# Band gaps for a set of crystals that contain oxygen

The 13 crystals that contain oxygen in the table are listed with their band gaps. These were obtained from calculations with PW91 in Elk. The structures used here are those relaxed with PBEsol. The mean atomic mass comes from the formula alone, not from the calculations.

| crystal | mean atomic mass (u) | band gap (eV) |
|---|---|---|
| BaZrO3 (cubic perovskite) | 55.3 | 3.24 |
| ZrHfO4 (P-4m2) | 55.6 | 4.27 |
| BaTiO3 (P4mm) | 46.6 | 1.88 |
| SrTiO3 (R3m) | 36.7 | 1.98 |
| LaYO3 (P3m1) | 55.2 | 4.09 |
| LaScO3 (P3m1) | 46.4 | 3.59 |
| PbTiO3 (P4mm) | 60.6 | 1.73 |
| In2CO (P-6m2) | 64.4 | 0.00 |
| KNbO3 (Amm2) | 36.0 | 1.98 |
| Al2CO (P-6m2) | 20.5 | 1.88 |
| KNbO3 (P4mm) | 36.0 | 1.62 |
| SnO2 (rutile) | 50.2 | 0.98 |
| ScGaO3 (R3c) | 32.5 | 3.95 |

The band gap ranges from 0.00 eV for In2CO to 4.27 eV for ZrHfO4. Between the band gap and the mean atomic mass there is no clear relation in this data.

Calculated with PW91, band gaps usually come out smaller than measured.